Crystals that contain manganese compared by density, formation energy and Young's modulus

Below are the density, formation energy and Young's modulus of 17 crystals that contain manganese. They come from PET-OMat-S calculations in UPET.

| crystal | density (g/cm³) | formation energy (eV/atom) | Young's modulus (GPa) |
|---|---|---|---|
| K2Na4MnCl8 (I4/mmm) | 2.033 | −1.8361 | 29 |
| MnZn2Te3 (Imm2) | 5.205 | −0.3586 | 43 |
| La3MnBr3 (Pm-3m) | 5.289 | −1.1429 | 52 |
| Mn2CoCuSb2 (R3m) | 7.467 | −0.0401 | 119 |
| MnCu5 (Cmmm) | 8.456 | 0.0503 | 129 |
| Mn6CoPt5 (Pmmm) | 12.977 | −0.3023 | 135 |
| MnCo2 (Fmmm) | 8.487 | 0.0935 | 139 |
| Mn2NiSn (Ama2) | 8.458 | 0.0004 | 155 |
| MnGa2 (P4/mmm) | 6.673 | −0.1855 | 167 |
| MnFe4Co3 (Pm) | 8.227 | 0.0026 | 216 |
| Mn2Fe2Ni7Pt5 (I-42m) | 12.966 | −0.2241 | 222 |
| Mn2CoNi12Pd (I4/mmm) | 8.947 | −0.0411 | 223 |
| Mn2AsP (P2_1/c) | 6.837 | −0.4807 | 237 |
| MnFeCo2 (I-4m2) | 8.708 | 0.0355 | 240 |
| MnFeP2 (Cc) | 6.153 | −0.6375 | 282 |
| MnMoB4 (Pmmm) | 6.496 | −0.2748 | 339 |
| MnCrB4 (Pmmm) | 5.495 | −0.3103 | 407 |

In most cases, a higher density goes with a higher formation energy. Compare Mn6CoPt5 with MnFe4Co3. The density of Mn6CoPt5 is higher, at 12.977 g/cm³ against 8.227 g/cm³. But its formation energy is lower, at −0.3023 eV/atom against 0.0026 eV/atom. For density, Mn6CoPt5 stands at the top with 12.977 g/cm³. K2Na4MnCl8 stands at the bottom with 2.033 g/cm³.